# Point defects in crystals that contain silicon: change in volume per atom, maximum gap near the Fermi level and distance to the site's neighbours

For 9 point defects in crystals that contain silicon, the change in volume per atom, maximum gap near the Fermi level and distance to the site's neighbours were calculated with PBEsol, using VASP 6.6.1, and the results are collected in the following table.

| crystal | crystal structure | defect | change in volume (%) | max. gap near the Fermi level (eV) | mean distance to neighbours (Å) |
|---|---|---|---|---|---|
| ZrPtSi | half-Heusler | Sb-doped, cell of 24 atoms | 1.9 | 1.328 | 2.72 |
| ZnSiAs2 | I-42d | 25% Ga | 1.0 | 0.874 | 2.43 |
| VCoSi | I-4m2 | 12.5% Ni, −1% biaxial strain in the (001) plane | 0.2 | 0.564 | 2.33 |
| Hf3Si3N8 | R3 | In-doped, cell of 28 atoms | 1.7 | 1.657 | 2.20 |
| Si2GeN4 | Cc | Ce-doped, cell of 28 atoms | 6.0 | 1.195 | 2.20 |
| Si5SnC6 | R3 | 20% Sb | 8.5 | 1.845 | 2.13 |
| SiPbC2 | P3m1 | Al-doped, cell of 36 atoms | 0.6 | 0.339 | 2.09 |
| Si | R-3m | C-doped, +1% biaxial strain in the (111) plane, cell of 32 atoms | -1.9 | 0.238 | 2.01 |
| Si4SnC5 | I-4 | B-doped, cell of 40 atoms | 1.2 | 1.283 | 1.97 |

- Within this set, the largest maximum gap near the Fermi level belongs to Si5SnC6 with 20% Sb (1.845 eV), while the smallest maximum gap near the Fermi level is found for C-doped Si (0.238 eV).
- The table shows a broad tendency for the maximum gap near the Fermi level to follow the change in volume per atom: where the change in volume per atom is larger, the maximum gap near the Fermi level is usually larger too.
- One departure concerns Ce-doped Si2GeN4 and In-doped Hf3Si3N8. With a change in volume per atom of 6.0 %, Ce-doped Si2GeN4 exceeds In-doped Hf3Si3N8 (1.7 %), while its maximum gap near the Fermi level, at 1.195 eV, is smaller than that of In-doped Hf3Si3N8, at 1.657 eV.